### Crystals of space group R-3c that contain oxygen compared by lattice parameter c and formation energy

For 8 crystals of space group R-3c that contain oxygen, the lattice parameter c and formation energy were calculated with r2SCAN, using the unnamed plane-wave code. The results are collected in the table that follows.

| crystal | c (Å) | formation energy (eV/atom) |
|---|---|---|
| AlGaO3 | 13.062 | −2.5846 |
| LaInO3 | 14.049 | −2.7593 |
| LaGaO3 | 13.350 | −2.9662 |
| Cs6Br4O | 17.521 | −1.8740 |
| Cs6Cl4O | 16.805 | −1.9655 |
| YAlO3 | 12.638 | −3.6214 |
| LaAlO3 | 13.110 | −3.6196 |
| Zr3O2 | 15.860 | −2.2986 |

Of all the entries, Cs6Br4O shows the highest formation energy and YAlO3 the lowest: −1.8740 eV/atom against −3.6214 eV/atom. Broadly speaking, lattice parameter c and formation energy increase together in this table. The tendency does not hold everywhere. For LaGaO3, the lattice parameter c is 13.350 Å, above the 13.062 Å of AlGaO3, but the formation energy of LaGaO3, −2.9662 eV/atom, is lower than that of AlGaO3, −2.5846 eV/atom.